For 11 point defects in crystals that contain germanium, the table gives the maximum shift of a host atom and defect formation energy as calculated with PET-OMAD-S. The calculations were run in UPET 0.3.1.

| crystal | crystal structure | defect | max. shift of a host atom (Å) | defect formation energy (eV) |
|---|---|---|---|---|
| SiGe2C | P3m1 | Ge vacancy (next to 3 Ge and 1 Si), cell of 31 atoms | 0.4 | −0.62 |
| Si5GeSn2 | R3m | Si vacancy (next to 4 Sn), cell of 31 atoms | 0.4 | 0.92 |
| PdPt7Si7Ge | Pm | Pt vacancy (site 1 of 7), cell of 31 atoms | 0.3 | 2.16 |
| Nb3Ge | Pm-3n | Nb vacancy, cell of 31 atoms | 0.1 | 1.99 |
| Ge2TeSe | Cm | Te-on-Se antisite (site 2 of 3), cell of 36 atoms | 0.2 | 0.31 |
| Si2GeC | Cm | Ge vacancy (site 2 of 3), cell of 35 atoms | 0.5 | 1.22 |
| Si3GeSn2 | P3m1 | Sn vacancy (site 2 of 2), cell of 23 atoms | 0.6 | −0.08 |
| W4Si5Ge3 | Cm | Si-on-Ge antisite (site 1 of 3), cell of 36 atoms | 0.0 | −0.65 |
| Si4GeC5 | P3m1 | Ge-on-Si antisite (site 4 of 4), cell of 40 atoms | 0.1 | 1.34 |
| Ru4Si3Ge | R3 | Si vacancy, cell of 31 atoms | 0.1 | 3.22 |
| Si5GeSn6 | Cm | Si vacancy (site 1 of 5), cell of 23 atoms | 2.0 | 0.95 |

The maximum shift of a host atom ranges from 0.0 Å for the Si-on-Ge antisite in W4Si5Ge3 to 2.0 Å for the Si vacancy in Si5GeSn6. Comparing the maximum shift of a host atom with the defect formation energy, there is no clear relation between them for this set of crystals. The 3 crystals that contain tin have a mean maximum shift of a host atom of 1.0 Å, the others one of 0.2 Å.

All defects here are neutral. Their energies refer to atoms exchanged with the pure elements.